# Films that contain titanium: surface energy and mean nearest-neighbour distance

For 14 films that contain titanium, the table gives the surface energy and mean nearest-neighbour distance as calculated with PBE. The calculations were run in Quantum ESPRESSO 7.5.

<table>
<tr><th>crystal</th><th>crystal structure</th><th>film</th><th>surface energy (J/m²)</th><th>mean nearest-neighbour distance (Å)</th></tr>
<tr><td>TiAl(110)</td><td>P4/mmm</td><td>14.0 Å</td><td>1.6</td><td>2.8020</td></tr>
<tr><td>TiGaSb(100)</td><td>Fdd2</td><td>6.7 Å</td><td>1.1</td><td>2.7032</td></tr>
<tr><td>Ti2ZnPd(110)</td><td>P4mm</td><td>4.5 Å</td><td>1.5</td><td>2.5943</td></tr>
<tr><td>Ti2PBr(11-20)</td><td>P-6m2</td><td>10.0 Å</td><td>0.9</td><td>2.4684</td></tr>
<tr><td>TiSi2(100)</td><td>Fddd</td><td>4.8 Å</td><td>1.9</td><td>2.4607</td></tr>
<tr><td>Hf2TiN3(001)</td><td>Immm</td><td>18.9 Å</td><td>2.8</td><td>2.1822</td></tr>
<tr><td>Hf3TiNb2N6(100)</td><td>C2/m</td><td>20.0 Å</td><td>1.3</td><td>2.1812</td></tr>
<tr><td>Hf2TiCN2(010)</td><td>Imm2</td><td>6.8 Å</td><td>1.5</td><td>2.1761</td></tr>
<tr><td>Zr2TiNbN4(010)</td><td>C2/m</td><td>4.7 Å</td><td>2.5</td><td>2.1389</td></tr>
<tr><td>HfTi3N4(110)</td><td>P4/mmm</td><td>6.5 Å</td><td>1.2</td><td>2.0791</td></tr>
<tr><td>Ti2CN(11-20)</td><td>R-3m</td><td>7.6 Å</td><td>3.1</td><td>2.0600</td></tr>
<tr><td>TiVWN3(010)</td><td>Amm2</td><td>7.1 Å</td><td>2.8</td><td>2.0477</td></tr>
<tr><td>TiNbN2(11-20)</td><td>P3m1</td><td>9.6 Å</td><td>1.2</td><td>1.9560</td></tr>
<tr><td>MgTiN2(001)</td><td>Pnma</td><td>3.6 Å</td><td>1.3</td><td>1.9012</td></tr>
</table>

TiAl(110) has the largest mean nearest-neighbour distance in the table, 2.8020 Å, and MgTiN2(001) the smallest, 1.9012 Å. The surface energy does not follow the mean nearest-neighbour distance in any obvious pattern here. The mean nearest-neighbour distance is almost the same for HfTi3N4(110) and Ti2CN(11-20), 2.0791 Å and 2.0600 Å, while the surface energy differs clearly, 1.2 J/m² against 3.1 J/m².